Calculated mean nearest-neighbour distance and density of crystals of space group I4/mmm

To get a feel for how such data can be read, we start from a table of 9 crystals of space group I4/mmm. Their mean nearest-neighbour distance and density were calculated with PBE in GPAW 26.7.0. We should keep in mind that the mean atomic mass is fixed by the formula and is therefore not a calculated result.

```
crystal     mean nearest-neighbour distance (Å)  density (g/cm³)  mean atomic mass (u)
Mg8Si2GeSn                               2.7922             2.69                  36.8
ZrV2Si2                                  2.4922             5.37                  49.9
Ge2SnS3                                  2.6426             4.57                  60.0
CaRh2P2                                  2.4880             6.37                  61.6
SrGa4                                    2.7776             5.53                  73.3
Ge2SnSe3                                 2.7811             5.67                  83.5
Ge2SnTe3                                 2.9810             6.17                 107.8
NbW6                                     2.7558            17.35                 170.8
Hg3W                                     2.9291            16.03                 196.4
```

Of all the crystals listed, NbW6 has the highest density (17.35 g/cm³) and Mg8Si2GeSn the lowest (2.69 g/cm³). There is a clear trend between the mean atomic mass and the density. On the whole, the crystals with a higher mean atomic mass also show a higher density. The comparison of Ge2SnSe3 with CaRh2P2 goes against the trend. Although Ge2SnSe3 has the higher mean atomic mass of the two, 83.5 u rather than 61.6 u, its density is lower: 5.67 g/cm³ against 6.37 g/cm³. Why is Ge2SnSe3 less dense than CaRh2P2 even though its atoms are heavier? Density is the mean atomic mass divided by the volume per atom, and each atom of Ge2SnSe3 occupies 24.459 Å³, against 16.059 Å³ in CaRh2P2. The larger volume per atom accounts for the lower density. As a rule, volumes from PBE are slightly larger than measured values, so the densities are a little too low.